The table lists the outward shift of the neighbours, defect formation energy and maximum gap near the Fermi level of 7 point defects in crystals that contain aluminium. All values were calculated with PBEsol in VASP 6.6.1.

| crystal | crystal structure | defect | mean outward shift of neighbours (Å) | defect formation energy (eV) | max. gap near the Fermi level (eV) |
|---|---|---|---|---|---|
| AlGaO3 | R3c | Ga-on-Al antisite, cell of 40 atoms | 0.1 | 3.07 | 3.82 |
| CsAlMo2O8 | P-3m1 | O vacancy (4-fold site), cell of 35 atoms | 0.3 | 4.84 | 2.61 |
| GaAlP2 | R3m | P vacancy (next to 3 Al and 1 Ga), cell of 27 atoms | -0.2 | 3.95 | 1.07 |
| Al3In3As2P4 | Cm | Al-on-In antisite (next to 4 P), cell of 36 atoms | -0.1 | -0.73 | 1.38 |
| Sc2AlIn2N5 | R3m | In vacancy (site 2 of 2), cell of 39 atoms | 0.1 | 4.46 | 1.84 |
| ScAlIn2O6 | R3 | In-on-Al antisite, cell of 40 atoms | 0.2 | 4.15 | 2.56 |
| ScAlGa3InN6 | R3 | N vacancy (next to 3 Ga and 1 In), cell of 23 atoms | -0.1 | 2.87 | 1.90 |

Sorting by outward shift of the neighbours roughly sorts the crystals by maximum gap near the Fermi level as well. Where the outward shift of the neighbours is larger, the maximum gap near the Fermi level is usually larger. An example against the trend is the In-on-Al antisite in ScAlIn2O6. Its outward shift of the neighbours of 0.2 Å exceeds the 0.1 Å of the Ga-on-Al antisite in AlGaO3. Its maximum gap near the Fermi level of 2.56 eV is nonetheless smaller than that of the Ga-on-Al antisite in AlGaO3, which is 3.82 eV. Of all crystals listed, the Ga-on-Al antisite in AlGaO3 has the largest maximum gap near the Fermi level (3.82 eV). The P vacancy in GaAlP2 has the smallest maximum gap near the Fermi level (1.07 eV). All defects are neutral. Their energies refer to atoms exchanged with the pure elements.